The following table gives calculated values for the gap between filled and empty levels and outward shift of the neighbours of 8 point defects in crystals that contain sulfur. The calculations were carried out in VASP with PBE.

```
crystal,crystal structure,defect,gap between filled and empty levels (eV),mean outward shift of neighbours (Å)
SiS2,I-42d,"S vacancy, cell of 23 atoms",2.66,-0.345
Zn2CdS3,P3m1,"S vacancy (site 4 of 6), cell of 35 atoms",1.57,-0.296
Ge4SnTe4S,R3m,"Te vacancy (site 4 of 4), cell of 29 atoms",0.00,-0.240
Zn4Te2SeS,P3m1,"Te vacancy (site 1 of 2), cell of 31 atoms",0.66,-0.106
Pb3SeS2,I4/mmm,"Se vacancy, cell of 29 atoms",0.11,-0.095
Bi2Te2S,–,"Te-on-Bi antisite, sheet, cell of 35 atoms",0.00,-0.040
WS2,–,"W vacancy, sheet, cell of 35 atoms",0.27,0.064
NaAg2SbS4,I-42m,"Na-on-Sb antisite, cell of 32 atoms",0.00,0.279
```

When we compare gap between filled and empty levels and outward shift of the neighbours, we find that they tend to move in opposite directions: a larger gap between filled and empty levels mostly goes with a smaller outward shift of the neighbours. Not every crystal fits this picture. For the W vacancy in WS2 the gap between filled and empty levels is 0.27 eV, which is larger than the 0.00 eV of the Te vacancy in Ge4SnTe4S, but for the Te vacancy in Ge4SnTe4S the outward shift of the neighbours is -0.240 Å, and that of the W vacancy in WS2, 0.064 Å, is larger. The outward shift of the neighbours ranges from -0.345 Å for the S vacancy in SiS2 to 0.279 Å for the Na-on-Sb antisite in NaAg2SbS4.